Table of defect formation energy and density of states near the Fermi level, point defects in crystals that contain germanium

This entry records calculated defect formation energy and density of states near the Fermi level for 9 point defects in crystals that contain germanium. All values were obtained with PBEsol as implemented in VASP 6.6.1.

```
crystal      crystal structure                                                       defect  defect formation energy (eV)  DOS within 0.4 eV of the Fermi level (states/eV per atom)
Pt4SiGe                   C2/m                          Pt-on-Si antisite, cell of 24 atoms                          3.72                                                        0.4
Hf3Ge2                  P4/mbm                                 Ge vacancy, cell of 29 atoms                          3.47                                                        0.7
VW4Si7Ge3                   Cm                   Si vacancy (site 3 of 7), cell of 29 atoms                          2.70                                                        0.4
Ge3C                    P6_3mc                            Cu interstitial, cell of 33 atoms                          1.78                                                        0.2
Ti3Ir3Si2Ge                P-6  Ir-on-Si antisite (next to 6 Ir and 3 Ti), cell of 27 atoms                          1.66                                                        0.6
HfTiSi3Ge                   Cm   Ge vacancy (next to 4 Hf, 2 Si and 2 Ti), cell of 23 atoms                          1.12                                                        0.3
ZnGeAs2                    R3m                          As-on-Ge antisite, cell of 28 atoms                          0.73                                                        0.2
Si3Ge3SnC                 Pmm2                          Si-on-Sn antisite, cell of 32 atoms                         -0.38                                                        0.2
Si4GeSn5                   R3m         Si vacancy (next to 3 Ge and 1 Sn), cell of 29 atoms                         -0.56                                                        0.2
```

There is a general tendency for the defect formation energy to be higher in crystals whose density of states near the Fermi level is higher. The tendency does not hold for the Ge vacancy in HfTiSi3Ge and the Cu interstitial in Ge3C. Although the density of states near the Fermi level of the Ge vacancy in HfTiSi3Ge is higher (0.3 states/eV per atom, compared with 0.2 states/eV per atom), its defect formation energy of 1.12 eV is lower than the 1.78 eV of the Cu interstitial in Ge3C. The highest defect formation energy in the table belongs to the Pt-on-Si antisite in Pt4SiGe, at 3.72 eV. The lowest belongs to the Si vacancy in Si4GeSn5, at -0.56 eV.

For the defect energies, the defects are neutral and atoms are exchanged with the pure elements.